Crystals that contain arsenic: shear modulus and volume per atom

I ran r2SCAN calculations in the unnamed code on 13 crystals that contain arsenic to get their shear modulus and volume per atom. The table gives the results.

| crystal | structure | shear modulus (GPa) | volume per atom (Å³) |
|---|---|---|---|
| In4Bi3As | P-43m | 18 | 35.83 |
| In2BiAs | P-4m2 | 21 | 33.26 |
| In4BiAs3 | P-43m | 24 | 30.83 |
| AlInSbAs | P3m1 | 30 | 28.89 |
| GaIn6As7 | R3 | 31 | 27.59 |
| AlIn2AsP2 | Cm | 37 | 24.65 |
| Al6SbAsP4 | C222 | 46 | 22.24 |
| Ga6SbAsP4 | C222 | 51 | 21.95 |
| In2BAsP2 | Cm | 45 | 21.03 |
| In3AsN2 | I-4m2 | 33 | 19.21 |
| PtAs | NiAs type | 23 | 17.79 |
| Ga3AsN2 | I-4m2 | 70 | 14.55 |
| Al3AsN2 | I-4m2 | 74 | 13.66 |

There is a tendency for the volume per atom to be smaller in crystals whose shear modulus is higher, but it does not hold for every pair. An exception I find is AlIn2AsP2, whose shear modulus (37 GPa) is higher than that of PtAs (23 GPa) while its volume per atom (24.65 Å³) is larger than that of PtAs (17.79 Å³).

Another case that does not fit is Al6SbAsP4 compared with In3AsN2. The shear modulus of Al6SbAsP4 is higher (46 GPa for Al6SbAsP4, 33 GPa for In3AsN2), while its volume per atom is larger (22.24 Å³ for Al6SbAsP4, 19.21 Å³ for In3AsN2). The volume per atom ranges from 13.66 Å³ for Al3AsN2 to 35.83 Å³ for In4Bi3As. For the 3 entries that contain bismuth, the mean volume per atom comes to 33.31 Å³, compared with 21.16 Å³ for all others. I cannot tell from these calculations whether every one of these crystals can be made. Some are known only on paper.